Calculated minimum direct gap, mean nearest-neighbour distance and ionisation energy of films that contain oxygen

Here 9 films that contain oxygen are set side by side by their minimum direct gap, mean nearest-neighbour distance and ionisation energy. Every value was computed with PBEsol using VASP 6.6.1.

<table>
<tr><th>crystal</th><th>crystal structure</th><th>film</th><th>minimum direct gap (eV)</th><th>mean nearest-neighbour distance (Å)</th><th>ionisation energy (eV)</th></tr>
<tr><td>Cs2O(11-20)</td><td>R-3m</td><td>6.2 Å</td><td>0.876</td><td>2.62</td><td>2.41</td></tr>
<tr><td>CeO2(111)</td><td>fluorite</td><td>9.3 Å</td><td>1.990</td><td>2.31</td><td>6.32</td></tr>
<tr><td>Mg3ZnCd2O6(100)</td><td>–</td><td>13 Å, Cd at the surface</td><td>0.469</td><td>2.10</td><td>4.78</td></tr>
<tr><td>YTaO4(010)</td><td>P2/c</td><td>16.3 Å</td><td>4.197</td><td>1.97</td><td>7.63</td></tr>
<tr><td>MgNb2O5(001)</td><td>Cmcm</td><td>4.9 Å</td><td>1.278</td><td>1.88</td><td>5.12</td></tr>
<tr><td>TiZnO3(0001)</td><td>R-3</td><td>4.6 Å</td><td>3.122</td><td>1.88</td><td>6.03</td></tr>
<tr><td>Ba2CaB2O6(100)</td><td>C2/m</td><td>4.2 Å</td><td>2.265</td><td>1.71</td><td>3.66</td></tr>
<tr><td>BeO(11-20)</td><td>wurtzite</td><td>5.4 Å</td><td>5.904</td><td>1.56</td><td>7.36</td></tr>
<tr><td>KLaC2O6(010)</td><td>Cm</td><td>5.2 Å</td><td>4.190</td><td>1.53</td><td>6.27</td></tr>
</table>

Broadly speaking, a higher ionisation energy goes hand in hand with a larger minimum direct gap in this table. CeO2(111) and TiZnO3(0001) go against the tendency: CeO2(111) has the higher ionisation energy of the two (6.32 eV against 6.03 eV), while its minimum direct gap is smaller (1.990 eV against 3.122 eV). The same kind of departure appears for MgNb2O5(001) and Ba2CaB2O6(100). Here MgNb2O5(001) is the crystal with the higher ionisation energy, at 5.12 eV rather than 3.66 eV, but its minimum direct gap, 1.278 eV, is smaller than the 2.265 eV of Ba2CaB2O6(100).